## Calculated Poisson's ratio, volume per atom and Debye temperature of crystals that contain indium

The table lists the Poisson's ratio, volume per atom and Debye temperature of 13 crystals that contain indium, calculated with PBE in VASP.

```
crystal       structure  Poisson's ratio  volume per atom (Å³)  elastic Debye temperature (K)
Al2InBi2As           Cm             0.27                 31.64                          206.3
InP             WC type             0.35                 22.08                          235.4
GaIn3Sb3P          Pmm2             0.28                 32.21                          214.8
InN            wurtzite             0.31                 16.09                          372.4
Al3GaIn2P6           Cm             0.26                 22.54                          404.5
GaInN2             P3m1             0.29                 13.91                          456.2
AlIn3N4           Pm-3m             0.24                 12.08                          552.4
InN         zinc blende             0.31                 16.12                          367.4
AlIn3As3P            Pm             0.27                 27.11                          275.1
LuIn3        Cu3Au type             0.31                 24.61                          185.9
ScInPd2         Heusler             0.35                 17.88                          269.8
GaIn4As3P2         Imm2             0.27                 27.14                          268.5
AlInCu2O4          C2/m             0.33                 12.25                          441.8
```

Extremes of volume per atom: maximum 32.21 Å³ (GaIn3Sb3P), minimum 12.08 Å³ (AlIn3N4). A higher Debye temperature mostly goes with a smaller volume per atom in these crystals. A deviation: AlIn3As3P has Debye temperature 275.1 K and volume per atom 27.11 Å³, while InP has Debye temperature 235.4 K and volume per atom 22.08 Å³. Although the Debye temperature of AlIn3As3P is higher, its volume per atom is larger. Pair with matching Debye temperature but differing volume per atom: ScInPd2 (269.8 K, 17.88 Å³) and GaIn4As3P2 (268.5 K, 27.14 Å³). With PBE, volumes tend to come out slightly too large, and densities slightly too low.